For 18 films with (010) faces that contain tellurium, the table lists band gap and electron affinity. These are calculated values, obtained with PBE in Quantum ESPRESSO.

```json
[
  {"crystal": "Pb5TeS4(010)", "crystal structure": "C2/m", "film": "8.6 Å", "band gap (eV)": 1.31, "electron affinity (eV)": 3.41},
  {"crystal": "BiSb3Te3Se3(010)", "crystal structure": "Cm", "film": "4.2 Å", "band gap (eV)": 1.50, "electron affinity (eV)": 3.47},
  {"crystal": "ZnCd3Te2Se2(010)", "crystal structure": "Cm", "film": "4.4 Å", "band gap (eV)": 1.99, "electron affinity (eV)": 3.61},
  {"crystal": "Mg2Cd3Te4Se(010)", "crystal structure": "Cm", "film": "6.9 Å", "band gap (eV)": 1.83, "electron affinity (eV)": 3.69},
  {"crystal": "K6Au6Ge3Te4Se8(010)", "crystal structure": "–", "film": "10 Å, Te at the surface", "band gap (eV)": 1.30, "electron affinity (eV)": 3.72},
  {"crystal": "Zn5Te2SeS2(010)", "crystal structure": "Imm2", "film": "8.2 Å", "band gap (eV)": 1.42, "electron affinity (eV)": 3.75},
  {"crystal": "Sb4Te3S3(010)", "crystal structure": "C2/m", "film": "8.2 Å", "band gap (eV)": 1.27, "electron affinity (eV)": 3.88},
  {"crystal": "Mg2CdHgTe4(010)", "crystal structure": "Cm", "film": "9.3 Å", "band gap (eV)": 1.57, "electron affinity (eV)": 3.94},
  {"crystal": "ZnCd2Te2S(010)", "crystal structure": "Cm", "film": "8.8 Å", "band gap (eV)": 1.58, "electron affinity (eV)": 3.94},
  {"crystal": "Sb2Te2Se(010)", "crystal structure": "Cm", "film": "8.4 Å", "band gap (eV)": 0.92, "electron affinity (eV)": 4.01},
  {"crystal": "GeSnSb2Te5(010)", "crystal structure": "Cm", "film": "12.4 Å", "band gap (eV)": 0.53, "electron affinity (eV)": 4.02},
  {"crystal": "Ag2Te(010)", "crystal structure": "P2_1/c", "film": "6.8 Å", "band gap (eV)": 0.79, "electron affinity (eV)": 4.03},
  {"crystal": "Sc2GeTe3Se(010)", "crystal structure": "Imm2", "film": "8.8 Å", "band gap (eV)": 0.53, "electron affinity (eV)": 4.10},
  {"crystal": "Ge3TeSeS(010)", "crystal structure": "Cm", "film": "10.0 Å", "band gap (eV)": 0.73, "electron affinity (eV)": 4.25},
  {"crystal": "InSbTe3(010)", "crystal structure": "Cc", "film": "8.2 Å", "band gap (eV)": 0.93, "electron affinity (eV)": 4.36},
  {"crystal": "Cd3Te2Se(010)", "crystal structure": "Imm2", "film": "20.6 Å", "band gap (eV)": 0.86, "electron affinity (eV)": 4.45},
  {"crystal": "BiSb3Te4S2(010)", "crystal structure": "Cm", "film": "6.3 Å", "band gap (eV)": 0.21, "electron affinity (eV)": 4.53},
  {"crystal": "Ti2SiTe6(010)", "crystal structure": "C2/m", "film": "3.6 Å", "band gap (eV)": 0.48, "electron affinity (eV)": 4.70}
]
```

Ti2SiTe6(010) has the largest electron affinity in the table, at 4.70 eV, and Pb5TeS4(010) the smallest, at 3.41 eV. Broadly, the larger the electron affinity, the smaller the band gap, though the rule is not strict. ZnCd2Te2S(010) has a larger electron affinity than Pb5TeS4(010) (3.94 eV against 3.41 eV), but its band gap, 1.58 eV, is larger than that of Pb5TeS4(010), 1.31 eV. There's a further case with InSbTe3(010) and GeSnSb2Te5(010). Of the two, InSbTe3(010) has the larger electron affinity, 4.36 eV compared with 4.02 eV, but its band gap of 0.93 eV is larger than the 0.53 eV of GeSnSb2Te5(010).